Computed band gap, mean nearest-neighbour distance, ionisation energy and electron affinity of some sheets that contain magnesium

The table below lists the band gap, mean nearest-neighbour distance, ionisation energy and electron affinity of 6 sheets that contain magnesium, as calculated with PBE+D3(BJ) in the unnamed code.

```
crystal,form,band gap (eV),mean nearest-neighbour distance (Å),ionisation energy (eV),electron affinity (eV)
MgCl2,"parallel, Cl over a deeper Cl",5.9,2.5060,8.191,2.29
MgCdCl4,5 layers,4.0,2.5423,7.859,3.88
MgCdI4,4 layers,2.3,2.9365,6.232,3.96
MgSbSe3,single layer,1.0,2.5630,5.878,4.83
MgAu2SiS4,single layer,1.9,2.2371,5.291,3.42
MgSn2O3,single layer,2.1,2.1168,4.772,2.62
```

Crystals with a larger band gap mostly have a higher ionisation energy as well. Not every pair fits, however. For MgSn2O3 and MgSbSe3 the band gap is 2.1 eV and 1.0 eV, and the ionisation energy is 4.772 eV and 5.878 eV, so the larger band gap here goes with the lower ionisation energy.